# Formation energy and mean nearest-neighbour distance of crystals that contain thorium

Below, the table shows the formation energy and mean nearest-neighbour distance of 9 crystals that contain thorium, as we calculate them with MS2 in VASP.

```
crystal	structure	formation energy (eV/atom)	mean nearest-neighbour distance (Å)
ThGa2Ru2	I4/mmm	-0.5150	2.591
ThCu2H2	P6/mmm	-0.2649	2.052
ThCo2H2	P6/mmm	-0.2502	1.942
ThPd2H2	P6/mmm	-0.4918	1.967
ThRu2Ge2	I4/mmm	-0.7343	2.599
ThRu2Pb2	I4/mmm	0.1069	2.784
ThNi2H2	P6/mmm	-0.3636	1.891
ThRu2Si2	I4/mmm	-0.8339	2.550
ThRu2Sn2	I4/mmm	-0.3662	2.738
```

Of all the crystals here, ThRu2Pb2 shows the highest formation energy, at 0.1069 eV/atom, while ThRu2Si2 shows the lowest formation energy, at −0.8339 eV/atom. In this table, the formation energy and the mean nearest-neighbour distance show no clear relation. Here only one element changes, each time to the one below it in the same group, and the formation energy grows every time (ThRu2Si2 −0.8339 eV/atom, ThRu2Ge2 −0.7343 eV/atom, ThRu2Sn2 −0.3662 eV/atom, ThRu2Pb2 0.1069 eV/atom). ThNi2H2 and ThRu2Sn2 have nearly the same formation energy (−0.3636 eV/atom and −0.3662 eV/atom), but their mean nearest-neighbour distances differ clearly (1.891 Å and 2.738 Å).